We calculate the elastic constant C44 and Young's modulus of 20 crystals of space group R3m with MACE-MPA-0, using MACE, and collect the results in the table below.

| crystal | C44 (GPa) | Young's modulus (GPa) |
|---|---|---|
| Mg6CdTe5Se2 | 11.0 | 36.14 |
| YInS2 | 9.9 | 41.55 |
| GaIn4Sb5 | 15.6 | 47.77 |
| Ge2PbC | 19.2 | 61.57 |
| Ga3In4As5P2 | 21.6 | 63.75 |
| AlGa4In3As8 | 21.6 | 64.57 |
| GaInP2 | 30.6 | 87.85 |
| ScInCdO4 | 25.3 | 96.17 |
| VSi2B | 49.9 | 106.29 |
| ZrHfGeSnO6 | 29.1 | 110.04 |
| Si7Ge3 | 40.6 | 118.22 |
| Zr2AuIrSn2 | 44.0 | 126.16 |
| TaSiC2 | 42.2 | 147.97 |
| B7Sb3P4 | 56.6 | 154.57 |
| TaNbMnMo3 | 52.3 | 179.40 |
| TaCuWMo3 | 69.4 | 213.54 |
| Co3PtRh | 72.3 | 248.89 |
| ZrHf2SnO8 | 170.6 | 256.04 |
| Co7W3Mo3 | 84.9 | 268.45 |
| TiAlCN | 86.3 | 289.72 |

- The Young's modulus is highest for TiAlCN, at 289.72 GPa, and lowest for Mg6CdTe5Se2, at 36.14 GPa.
- In general, a higher elastic constant C44 goes with a higher Young's modulus in this table.
- Compare VSi2B and Si7Ge3: the elastic constant C44 is 49.9 GPa for VSi2B and 40.6 GPa for Si7Ge3, while the Young's modulus is 106.29 GPa and 118.22 GPa. So VSi2B has the higher elastic constant C44 but a lower Young's modulus.
- The mean Young's modulus is 220.46 GPa for the 3 crystals that contain molybdenum and 121.02 GPa for the rest.